Table of maximum gap near the Fermi level and maximum atomic spin moment for point defects in crystals that contain nitrogen

For 7 point defects in crystals that contain nitrogen the calculated maximum gap near the Fermi level and maximum atomic spin moment are given below. The calculations used rev-vdW-DF2 and were run in VASP. Before these calculations, all structures were relaxed with r2SCAN.

| crystal | crystal structure | defect | max. gap near the Fermi level (eV) | max. spin moment of an atom (μB) |
|---|---|---|---|---|
| YScInN3 | I4mm | C-doped, cell of 30 atoms | 0.38 | 0.273 |
| Hf3N4 | I-43d | Ir-doped, cell of 28 atoms | 0.50 | 0.395 |
| Ag3SeNO3 | R3c | Ge-doped, cell of 32 atoms | 0.53 | 0.000 |
| Mg3N2 | P6_3/mmc | C-doped, cell of 70 atoms | 0.77 | 0.314 |
| ScAl5N6 | R3 | N vacancy (site 2 of 4), cell of 23 atoms | 1.36 | 0.295 |
| Sc3AlGa2N6 | Cm | Ga vacancy (site 2 of 2), cell of 35 atoms | 1.90 | 0.449 |
| MgGeN2 | Pna2_1 | In-doped, cell of 32 atoms | 2.42 | 0.140 |

Sorting by maximum atomic spin moment does not bring the maximum gaps near the Fermi level into any recognisable order. Of all entries, In-doped MgGeN2 shows the largest maximum gap near the Fermi level (2.42 eV) and C-doped YScInN3 the smallest (0.38 eV).